This table holds calculated density and volume per atom for 12 crystals that contain nitrogen. The method is PBE, and the program is CP2K 2026.2.

```
crystal	structure	density (g/cm³)	volume per atom (Å³)
HfWN2	P-6	14.071	11.516
Ta5NbC2N4	Cm	12.784	11.665
Hf3InN4	Pm-3m	12.105	12.112
Zr4HfTa2N7	C2/m	10.219	11.646
ZrHfCN	P3m1	9.886	12.418
ZrHfTi4N6	Pm	7.203	10.475
Sn2TeN	Pmm2	6.376	24.677
AlGaIn2N4	P3m1	5.778	13.737
Sc4InN5	C2/m	5.114	11.841
Al2In3Sb4N	R3m	4.953	30.153
LaTiS2N	I2_12_12_1	4.809	18.296
CaMg2AsN	C2/m	2.667	22.116
```

Crystals with a higher density mostly have a smaller volume per atom. Ta5NbC2N4 and ZrHfTi4N6 break the pattern. The density of Ta5NbC2N4 is higher (12.784 g/cm³ against 7.203 g/cm³), but its volume per atom is larger (11.665 Å³ against 10.475 Å³). Heavier atoms make Ta5NbC2N4 the denser crystal: 90 u on average, against 45 u for ZrHfTi4N6. That more than offsets its larger volume per atom. Of all entries, HfWN2 has the highest density (14.071 g/cm³) and CaMg2AsN the lowest (2.667 g/cm³). The 5 entries that contain hafnium average 10.697 g/cm³ in density, against 6.069 g/cm³ for all other entries.